## Crystals that contain zirconium: mean nearest-neighbour distance and density

Here are the calculated mean nearest-neighbour distance and density of 6 crystals that contain zirconium. Method: PET-MAD-S 1.6, run in UPET 0.3.1. The column with mean atomic mass needs no calculation. The formula fixes it.

```
crystal,structure,mean nearest-neighbour distance (Å),mean atomic mass (u),density (g/cm³)
ZrSi4C5,I-4,1.913,26,3.849
Sr3Mg2Zr3,P-4m2,3.275,73,3.947
ZrTaAl2,P3m1,2.853,82,7.436
ZrZn3,P6_3/mmc,2.700,72,7.487
Zr2HfTa3N6,Pmm2,2.213,82,12.041
ZrHfW2N4,I-4m2,2.192,87,13.209
```

Of all crystals here, ZrHfW2N4 has the highest density (13.209 g/cm³) and ZrSi4C5 the lowest density (3.849 g/cm³). In most cases, the crystal with the higher density also has the higher mean atomic mass. Not all crystals follow this. ZrZn3 has a higher density than Sr3Mg2Zr3, 7.487 g/cm³ against 3.947 g/cm³. Its mean atomic mass, 72 u, is still lower than the 73 u of Sr3Mg2Zr3. Sr3Mg2Zr3 has heavier atoms but is less dense than ZrZn3. The reason is that its atoms take up more room: 30.8 Å³ per atom against 15.9 Å³. Density is mean atomic mass over volume per atom.